Comparing crystals that contain calcium by band gaps

In this example, CP2K 2026.2 and PBE were used to calculate the band gaps for 6 crystals that contain calcium, and the results are collected in the table below. One detail to keep in mind is that the crystal structures were relaxed with PBEsol before these calculations were made. The mean atomic mass in the table is not a calculated result. It follows directly from the chemical formula. Keep in mind that these calculations say nothing about whether every crystal here can actually be made. Some are known only on paper.

```
crystal              mean atomic mass (u)  band gap (eV)
CaIr2 (cubic Laves)                141.51           0.00
BaCaZrNbO6 (F-43m)                  45.75           0.00
Ca2ZrTiO6 (Fm-3m)                   31.52           2.53
Ca2ScAsO6 (I4/m)                    29.60           3.15
Ca2ScSbO6 (I4/m)                    34.29           3.71
Ca2ScPO6 (I4/m)                     25.21           4.16
```

One trend stands out: when the band gap is larger, the mean atomic mass is in most cases lower. Looking closely, Ca2ScSbO6 and Ca2ZrTiO6 do not fit the pattern. The band gap is 3.71 eV for Ca2ScSbO6 and 2.53 eV for Ca2ZrTiO6, while the mean atomic mass is 34.29 u for Ca2ScSbO6 and 31.52 u for Ca2ZrTiO6, so the mean atomic mass of Ca2ScSbO6 is higher. Here is a series in which only one element moves down its group: Ca2ScPO6 4.16 eV, Ca2ScAsO6 3.15 eV, Ca2ScSbO6 3.71 eV. The band gap neither rises nor falls all the way through.